Below are 9 crystals that contain nitrogen. We calculated their shear modulus, elastic constant C12 and Debye temperature with PET-OMat-S, using UPET.

```
crystal,structure,shear modulus (GPa),C12 (GPa),elastic Debye temperature (K)
Al2InP2N,I-4m2,44,53,433
Sc2AlGaN4,R3m,124,120,764
ScGaIn3N5,R3m,55,89,415
Zr2RuN3,P-3m1,137,151,611
In5BN6,P31m,63,107,425
TaMoN2,P-3m1,205,214,622
InBiN2,R-3m,58,105,331
Ta2W3CN4,P3m1,186,206,525
VCr2WN2,P4mm,155,283,605
```

As a rule, a higher shear modulus comes with a higher elastic constant C12. There may be exceptions. The trend is not strict. For TaMoN2 the shear modulus is 205 GPa, for VCr2WN2 it is 155 GPa. So TaMoN2 has the higher shear modulus. But the elastic constant C12 of TaMoN2 (214 GPa) is lower than that of VCr2WN2 (283 GPa). The shear modulus is highest for TaMoN2 (205 GPa) and lowest for Al2InP2N (44 GPa). The mean shear modulus is 55 GPa for the 4 crystals that contain indium. It is 161 GPa for the remaining crystals.